The table lists ionisation energy, band gap and mean nearest-neighbour distance for 13 films with (001) faces that contain oxygen, calculated with PBE in Quantum ESPRESSO.

| crystal | crystal structure | film | ionisation energy (eV) | band gap (eV) | mean nearest-neighbour distance (Å) |
|---|---|---|---|---|---|
| SrO(001) | rock salt | 15.6 Å | 3.59 | 2.5 | 2.54 |
| Sr3Ca2O5(001) | – | 13 Å, Ca at the surface | 4.25 | 2.8 | 2.43 |
| Zr3VO8(001) | Immm | 6.8 Å | 4.63 | 0.3 | 1.95 |
| TiWO4(001) | P2_1/c | 9.9 Å | 4.87 | 0.2 | 1.89 |
| La4Y2O9(001) | C2/m | 8.8 Å | 4.91 | 3.4 | 2.30 |
| LiInO2(001) | I4_1/amd | 9.5 Å | 5.22 | 1.1 | 2.18 |
| Ga2O3(001) | C2/m | 17.1 Å | 6.78 | 1.0 | 1.88 |
| ScTaO4(001) | P2/c | 5.2 Å | 6.82 | 3.0 | 1.91 |
| TiO2(001) | C2/m | 6.3 Å | 6.89 | 2.5 | 1.87 |
| SiGeO4(001) | P2_1/c | 9.4 Å | 7.13 | 2.6 | 1.74 |
| ZrSiO4(001) | I4_1/a | 8.0 Å | 7.38 | 4.0 | 1.74 |
| GeO2(001) | Pa-3 | 9.5 Å | 7.53 | 2.0 | 1.82 |
| CaWO4(001) | I4_1/a | 5.8 Å | 7.55 | 4.3 | 1.89 |

Where the mean nearest-neighbour distance is larger, the ionisation energy is usually lower. One case against the tendency is CaWO4(001) versus SiGeO4(001): mean nearest-neighbour distance 1.89 Å against 1.74 Å, but ionisation energy 7.55 eV against 7.13 eV, so the ionisation energy of CaWO4(001) is higher.